# Table of band gap and effective hole mass for crystals that contain scandium

Calculations with r2SCAN in Quantum ESPRESSO 7.5 give the band gap and effective hole mass listed below for 10 crystals that contain scandium. The geometries used here come from a relaxation carried out beforehand with PBE. The mean atomic mass is not a result of the calculations, but follows directly from the formula.

\begin{tabular}{lrrr}
\hline
crystal & band gap (eV) & mean atomic mass (u) & hole mass (mₑ) \\
\hline
LaScB2O6 (R-3) & 5.285 & 30 & 1.806 \\
LaYSc2O6 (P-3m1) & 3.751 & 41 & 1.582 \\
LaScO3 (P3m1) & 3.998 & 46 & 1.830 \\
ScAl2BP4 (P3m1) & 0.993 & 29 & 0.491 \\
LaScO3 (P-3m1) & 3.540 & 46 & 3.598 \\
YScB2O6 (R-3) & 5.184 & 25 & 1.723 \\
ScCuS2 (P3m1) & 1.202 & 43 & 0.569 \\
ScAl2BN4 (P3m1) & 2.745 & 21 & 1.094 \\
YScN2 (P4/mmm) & 0.452 & 40 & 0.361 \\
ScNbO4 (P-4m2) & 2.304 & 34 & 1.415 \\
\hline
\end{tabular}

The effective hole mass is largest for LaScO3 (P-3m1), at 3.598 mₑ, and smallest for YScN2, at 0.361 mₑ. In most cases, the crystals with a larger effective hole mass are also those with a larger band gap. An exception is found in LaScO3 (P-3m1) and YScB2O6: although the effective hole mass of LaScO3 (P-3m1) is larger (3.598 mₑ against 1.723 mₑ), its band gap is smaller than that of YScB2O6 (3.540 eV against 5.184 eV). For the 6 crystals that contain oxygen, the effective hole mass averages 1.992 mₑ. The other crystals average 0.629 mₑ. Calculations of this sort leave open whether all these crystals can be made. Some of them have so far existed only on paper.